Survey of mean nearest-neighbour distance and density of states near the Fermi level across crystals that contain zirconium

The mean nearest-neighbour distance and density of states near the Fermi level tabulated here were calculated for 11 crystals that contain zirconium. The calculations used PBEsol and were run in VASP 6.6.1.

| crystal | structure | mean nearest-neighbour distance (Å) | DOS within 0.2 eV of the Fermi level (states/eV per atom) |
|---|---|---|---|
| ZrV3N4 | Cmmm | 2.0697 | 0.691 |
| ZrRu2N3 | Immm | 2.1079 | 0.731 |
| ZrTiN | P4/nmm | 2.1180 | 0.807 |
| Zr2HfAlN4 | Pmm2 | 2.1569 | 0.250 |
| ZrTaNb2N4 | R-3m | 2.1928 | 0.394 |
| ZrHf5N2 | C2 | 2.2181 | 0.707 |
| ZrHf3C2N2 | I4/mmm | 2.2736 | 0.223 |
| Zr2AlC | P6_3/mmc | 2.4682 | 0.331 |
| Zr2TiVSi4 | Pmm2 | 2.5651 | 0.520 |
| Zr2FeBiTe2 | P-4m2 | 2.8981 | 0.826 |
| BaSrZr2Te6 | P-6m2 | 3.0620 | 0.426 |

Of the crystals listed, Zr2FeBiTe2 has the highest density of states near the Fermi level, at 0.826 states/eV per atom, and ZrHf3C2N2 the lowest density of states near the Fermi level, at 0.223 states/eV per atom. The density of states near the Fermi level and the mean nearest-neighbour distance do not appear to be related in any consistent way here. A mean density of states near the Fermi level of 0.393 states/eV per atom is found for the 3 crystals that contain hafnium, and one of 0.591 states/eV per atom for those that do not.